Germanium vacancies: defect formation energy, maximum shift of a host atom and outward shift of the neighbours

The values in the table are not measured but calculated: defect formation energy, maximum shift of a host atom and outward shift of the neighbours for 11 germanium vacancies, obtained with LDA in VASP 6.6.1.

```
crystal    crystal structure                                                defect  defect formation energy (eV)  max. shift of a host atom (Å)  mean outward shift of neighbours (Å)
Ge2Sn                   P3m1           Ge vacancy (next to 4 Ge), cell of 23 atoms                         1.588                          2.001                                 -0.57
Si3Ge2C                 P3m1            Ge vacancy (site 2 of 2), cell of 23 atoms                         1.710                          0.553                                 -0.49
Pt6SiGe2               P-62m                          Ge vacancy, cell of 26 atoms                         2.609                          0.527                                 -0.08
Ge3Sn                   P3m1  Ge vacancy (next to 1 Ge and 3 Sn), cell of 35 atoms                         1.044                          0.497                                 -0.46
Ge7C                   P-43m           Ge vacancy (next to 4 Ge), cell of 31 atoms                         1.589                          0.455                                 -0.41
GePbO4                Pmn2_1                          Ge vacancy, cell of 23 atoms                        11.823                          0.323                                  0.11
GeBiSbTe4                  –                   Ge vacancy, sheet, cell of 27 atoms                         1.445                          0.305                                 -0.29
Mg2SiGeN4               P2_1                          Ge vacancy, cell of 31 atoms                         9.970                          0.292                                  0.16
GeSnO4                  Cmmm                          Ge vacancy, cell of 23 atoms                        12.409                          0.232                                  0.13
Si2GeN4               P2_1/m                          Ge vacancy, cell of 27 atoms                         9.921                          0.148                                  0.08
Co4Si3Ge                  R3                          Ge vacancy, cell of 31 atoms                         2.255                          0.113                                 -0.05
```

On the whole, the maximum shift of a host atom decreases as the outward shift of the neighbours increases. Check the Ge vacancy in Mg2SiGeN4 and the Ge vacancy in Co4Si3Ge for yourself. The Ge vacancy in Mg2SiGeN4 has the larger outward shift of the neighbours (0.16 Å, against -0.05 Å for the Ge vacancy in Co4Si3Ge), yet its maximum shift of a host atom (0.292 Å) is larger than that of the Ge vacancy in Co4Si3Ge (0.113 Å). Averaged over the 3 crystals that contain tin, the maximum shift of a host atom is 0.910 Å, against 0.340 Å for the remaining crystals. The largest maximum shift of a host atom in the table is that of the Ge vacancy in Ge2Sn, at 2.001 Å. At the other end stands the Ge vacancy in Co4Si3Ge, with 0.113 Å. We consider neutral defects only, with energies given for atoms exchanged with the pure elements.